Values of maximum atomic spin moment, defect formation energy and maximum gap near the Fermi level obtained for point defects in crystals that contain oxygen

The following table contains the maximum atomic spin moment, defect formation energy and maximum gap near the Fermi level of 8 point defects in crystals that contain oxygen. These values were obtained by calculation with PBEsol, run in GPAW 26.7.0.

| crystal | crystal structure | defect | max. spin moment of an atom (μB) | defect formation energy (eV) | max. gap near the Fermi level (eV) |
|---|---|---|---|---|---|
| Fe2TeSO8F2 | C2 | O interstitial, cell of 29 atoms | 3.9 | 1.746 | 0.64 |
| MgZnCdO3 | Cmc2_1 | Mg vacancy, cell of 23 atoms | 0.3 | 8.224 | 0.91 |
| SnSiO4 | P2 | Sn vacancy (site 1 of 2), cell of 35 atoms | 0.3 | 8.388 | 2.11 |
| LuScTa2O8 | P2 | Ta vacancy (site 1 of 2), cell of 23 atoms | 0.2 | 15.263 | 2.57 |
| ZrHfO4 | P-4m2 | Zr vacancy, +1% biaxial strain in the (001) plane, cell of 23 atoms | 0.4 | 16.570 | 3.27 |
| YTaO4 | P2/c | Y vacancy, cell of 23 atoms | 0.1 | 13.853 | 3.53 |
| Na2SO4 | Cmcm | Na vacancy (6-fold site), cell of 27 atoms | 0.1 | 4.802 | 5.26 |
| Al2O3 | R-3 | Al vacancy (site 1 of 3), cell of 69 atoms | 0.2 | 4.968 | 5.52 |

The maximum gap near the Fermi level ranged from 0.64 eV for the O interstitial in Fe2TeSO8F2 to 5.52 eV for the Al vacancy in Al2O3. Crystals with a larger maximum atomic spin moment tended to have a smaller maximum gap near the Fermi level. This tendency did not hold for the Al vacancy in Al2O3 and the Y vacancy in YTaO4. Although the Al vacancy in Al2O3 had the larger maximum atomic spin moment (0.2 μB against 0.1 μB), its maximum gap near the Fermi level of 5.52 eV was larger than the 3.53 eV of the Y vacancy in YTaO4. Only neutral defects were considered, and the reference for exchanged atoms was the pure elements.